# Calculated formation energy and mean nearest-neighbour distance of crystals of space group P-6

Using VASP 6.6.1, r2SCAN calculations were carried out for 9 crystals of space group P-6. The table holds their calculated formation energy and mean nearest-neighbour distance.

```
crystal     formation energy (eV/atom)  mean nearest-neighbour distance (Å)
Zr2NbN3                          −1.55                               2.1892
Ca3Ag3AsP2                       −0.88                               2.7742
Ca3Ag3SbP2                       −0.82                               2.8130
Ca3Ag3BiP2                       −0.75                               2.8273
TaVCN                            −0.70                               2.0244
Ti2Co2SiGe                       −0.66                               2.4051
ZrPd4Si                          −0.63                               2.5941
GaPt6SiGe                        −0.52                               2.4782
Pt6SiGeSn                        −0.45                               2.5151
```

Across the table, the formation energy ranged from −1.55 eV/atom for Zr2NbN3 to −0.45 eV/atom for Pt6SiGeSn. Across the entries, the formation energy and the mean nearest-neighbour distance varied without a clear pattern between them. Averaged over the 4 crystals that contain silicon, the formation energy was −0.57 eV/atom, against −0.94 eV/atom for the rest.